# Calculated surface energy, density of states near the Fermi level and band gap for films that contain scandium

The table below lists the surface energy, density of states near the Fermi level and band gap of 15 films that contain scandium, all calculated with PBEsol in Quantum ESPRESSO 7.5.

| crystal | crystal structure | film | surface energy (J/m²) | DOS within 0.2 eV of the Fermi level (states/eV per atom) | band gap (eV) |
|---|---|---|---|---|---|
| YSc2N3(10-10) | P-3m1 | 8.5 Å | 3.14 | 0.36 | 0.0 |
| ScN(110) | rock salt | 11.1 Å | 2.98 | 0.07 | 0.0 |
| ScB2(10-11) | P6/mmm | 10.7 Å | 2.62 | 0.35 | 0.0 |
| ScTaFeRu(110) | P4mm | 4.4 Å | 2.36 | 1.26 | 0.0 |
| ScPd3(111) | Cu3Au type | 4.6 Å | 1.72 | 0.61 | 0.0 |
| Sc2Al(10-10) | P6_3/mmc | 4.2 Å | 1.59 | 1.41 | 0.0 |
| Sc2V(11-20) | P-6m2 | 4.7 Å | 1.49 | 1.52 | 0.0 |
| MgSc2V2Cd(100) | Cmmm | 7.6 Å | 1.43 | 1.33 | 0.0 |
| Sc2In(10-10) | P6_3/mmc | 12.9 Å | 1.41 | 1.04 | 0.0 |
| ScTaGe4(110) | F222 | 4.4 Å | 1.28 | 0.62 | 0.0 |
| YSc(11-20) | WC type | 6.9 Å | 1.15 | 1.83 | 0.0 |
| ScBi(110) | rock salt | 14.7 Å | 1.04 | 0.31 | 0.0 |
| ScCd3(0001) | P6_3/mmc | 12.0 Å | 0.93 | 0.54 | 0.0 |
| ScS(001) | rock salt | 7.7 Å | 0.59 | 0.46 | 0.0 |
| ScCu2IN2(11-20) | P-6m2 | 6.5 Å | 0.59 | 0.63 | 0.0 |

In this set, knowing the density of states near the Fermi level doesn't tell you much about the surface energy. Averaged over the 3 crystals that contain nitrogen, the surface energy is 2.24 J/m², compared with 1.47 J/m² for the others.